The table summarizes SevenNet-0 results from SevenNet for the density and lattice parameter a of 7 crystals of space group P4/m that contain oxygen.

| crystal | density (g/cm³) | a (Å) |
|---|---|---|
| HfSnPb2O6 | 9.518 | 5.80 |
| Sr4ZrHf3O12 | 6.915 | 5.79 |
| Sr2HfSnO6 | 6.795 | 5.77 |
| Sr2HfTiO6 | 6.288 | 5.67 |
| Sr4Zr2SnPbO12 | 6.030 | 5.85 |
| Sr4Zr3HfO12 | 5.787 | 5.82 |
| Li2NbBiO6 | 5.410 | 5.57 |

At one end of the range sits Sr4Zr2SnPbO12, with a lattice parameter a of 5.85 Å. At the other end is Li2NbBiO6, with 5.57 Å. The density does not follow the lattice parameter a in any clear way across this set.

It is worth keeping in mind that such calculations say nothing about whether every one of these crystals can be made. Some are known only on paper.